**Defect formation energy and density of states near the Fermi level computed for point defects in crystals that contain silver**

The table lists the defect formation energy and density of states near the Fermi level of 9 point defects in crystals that contain silver, calculated with PBE in VASP 6.6.1.

| crystal | crystal structure | defect | defect formation energy (eV) | DOS within 0.4 eV of the Fermi level (states/eV per atom) |
|---|---|---|---|---|
| NaAg2 | cubic Laves | Na vacancy, cell of 23 atoms | 0.786 | 0.29 |
| In2Ag | I4/mcm | Ag vacancy, cell of 23 atoms | 0.292 | 0.44 |
| Al4Ni2AgRu | R-3m | Ni vacancy, cell of 31 atoms | 1.292 | 0.32 |
| CuAg2Mo2 | I4mm | Ag-on-Cu antisite, cell of 25 atoms | 0.503 | 0.75 |
| AgSnSe2 | R-3m | Se vacancy, cell of 27 atoms | 1.466 | 0.32 |
| CuAg5Sn2 | Pmm2 | Sn vacancy (site 1 of 2), cell of 31 atoms | 1.104 | 0.30 |
| Ag6SnSb | Pmm2 | Ag vacancy (site 1 of 4), cell of 31 atoms | 0.235 | 0.29 |
| CaAg | Cmcm | Ca interstitial, cell of 25 atoms | 1.869 | 0.59 |
| LiAg | P3m1 | Li vacancy (site 1 of 2), cell of 35 atoms | 0.512 | 0.32 |

The Ag-on-Cu antisite in CuAg2Mo2 and the Li vacancy in LiAg share almost the same defect formation energy (0.503 eV and 0.512 eV). The density of states near the Fermi level still differs clearly, 0.75 states/eV per atom for the Ag-on-Cu antisite in CuAg2Mo2 against 0.32 states/eV per atom for the Li vacancy in LiAg. Knowing the defect formation energy of a crystal in this table tells little about its density of states near the Fermi level. The 3 crystals that contain tin have a mean density of states near the Fermi level of 0.30 states/eV per atom, the others a mean of 0.45 states/eV per atom. All defects here are neutral, and their energies are for atoms exchanged with the pure elements.